Table of substitution energy, distance to the site's neighbours and change in volume per atom for germanium-doped crystals

Calculations with PBE in GPAW yield the substitution energy, distance to the site's neighbours and change in volume per atom of 15 germanium-doped crystals, which the table collects.

| crystal | crystal structure | defect | substitution energy (eV) | mean distance to neighbours (Å) | change in volume (%) |
|---|---|---|---|---|---|
| Li6LaYBi4 | P2/m | Ge-doped, cell of 24 atoms | 0.738 | 3.01 | -2.5 |
| Al3SbAs2 | I-4m2 | Ge-doped, cell of 30 atoms | 0.923 | 2.49 | -1.4 |
| LiInSn | half-Heusler | Ge-doped, cell of 24 atoms | 0.711 | 2.87 | -0.8 |
| AlInAsP | Pm | Ge-doped, cell of 24 atoms | 1.579 | 2.56 | 0.4 |
| Al2AsP | P3m1 | Ge-doped, cell of 36 atoms | 1.737 | 2.50 | 0.4 |
| NbSiAs | P4/nmm | Ge-doped, cell of 24 atoms | 0.484 | 2.61 | 0.6 |
| Al3Sb2As | P3m1 | Ge-doped, cell of 24 atoms | 1.124 | 2.68 | 0.8 |
| Cu2HgSiSe4 | I-4 | Ge-doped, cell of 32 atoms | 0.253 | 2.46 | 0.9 |
| GaInCu2Se4 | I-4 | Ge-doped, cell of 32 atoms | 1.325 | 2.59 | 0.9 |
| Ca3Ag3BiP2 | P-6 | Ge-doped, cell of 27 atoms | 1.216 | 2.96 | 1.0 |
| In2AsP | Cm | Ge-doped, cell of 24 atoms | 1.223 | 2.64 | 1.1 |
| Lu4P2S3 | P-6m2 | Ge-doped, cell of 27 atoms | 1.177 | 3.12 | 1.3 |
| CuSi2P3 | P3m1 | Ge-doped, cell of 24 atoms | -0.162 | 2.38 | 1.4 |
| AlGaInAs3 | Cm | Ge-doped, cell of 24 atoms | 1.326 | 2.56 | 1.5 |
| In2BAs2P | I-4m2 | Ge-doped, cell of 30 atoms | -1.603 | 2.68 | 3.7 |

No crystal here exceeds Ge-doped In2BAs2P in change in volume per atom, and none falls below Ge-doped Li6LaYBi4. No tendency connects the substitution energy with the change in volume per atom among these crystals.

All defects are taken as neutral. Their energies are given for atoms exchanged with the pure elements.